Crystals of space group P2/m: density of states near the Fermi level, net spin moment per atom and degree of spin polarisation near the Fermi level

We calculated the density of states near the Fermi level, net spin moment per atom and degree of spin polarisation near the Fermi level of 11 crystals of space group P2/m with PBEsol, using SIESTA. The results are shown in the table below. The column with the mean atomic mass is different from the others, because it depends only on the formula and not on any calculation.

| crystal | mean atomic mass (u) | DOS within 0.2 eV of the Fermi level (states/eV per atom) | net moment per atom (μB) | degree of spin polarisation (%) |
|---|---|---|---|---|
| NbCrMo2N4 | 49.1 | 0.5 | 0.1 | 5 |
| Co5Ni | 58.9 | 1.1 | 1.5 | 72 |
| CoCu | 61.2 | 0.9 | 0.8 | 64 |
| Co8PdRu | 67.9 | 1.2 | 1.3 | 41 |
| Cr3MoAs4 | 69.0 | 0.7 | 0.9 | 34 |
| Cr3RuAs4 | 69.6 | 0.6 | 1.0 | 20 |
| MnFeCo3Pd3 | 75.9 | 0.9 | 1.6 | 57 |
| FeCo2Pt | 92.2 | 0.9 | 1.6 | 61 |
| MnCoSb4 | 100.2 | 0.5 | 0.3 | 35 |
| Ni2Pt | 104.2 | 1.6 | 0.6 | 63 |
| CoPt | 127.0 | 1.0 | 1.1 | 59 |

Comparing any two crystals in the table, the one with the higher degree of spin polarisation near the Fermi level will usually have the higher density of states near the Fermi level too. This is a general pattern rather than a rule without exceptions. CoCu does not follow this pattern. Its degree of spin polarisation near the Fermi level of 64 % is higher than the 41 % of Co8PdRu, yet its density of states near the Fermi level, 0.9 states/eV per atom, is lower than that of Co8PdRu (1.2 states/eV per atom). We find another exception in Co5Ni and Ni2Pt. Although the degree of spin polarisation near the Fermi level is higher for Co5Ni (72 %) than for Ni2Pt (63 %), the density of states near the Fermi level of Co5Ni, 1.1 states/eV per atom, is lower than that of Ni2Pt, which is 1.6 states/eV per atom. Among these crystals, the degree of spin polarisation near the Fermi level is highest for Co5Ni, where it reaches 72 %. It is lowest for NbCrMo2N4, at 5 %. It is instructive to compare CoCu with Ni2Pt. Their degree of spin polarisation near the Fermi level is almost the same (64 % and 63 %), yet the density of states near the Fermi level is 0.9 states/eV per atom for CoCu and 1.6 states/eV per atom for Ni2Pt. We can split the table into two groups. The 3 crystals that contain chromium have an average degree of spin polarisation near the Fermi level of 20 %, and the other crystals average 56 %.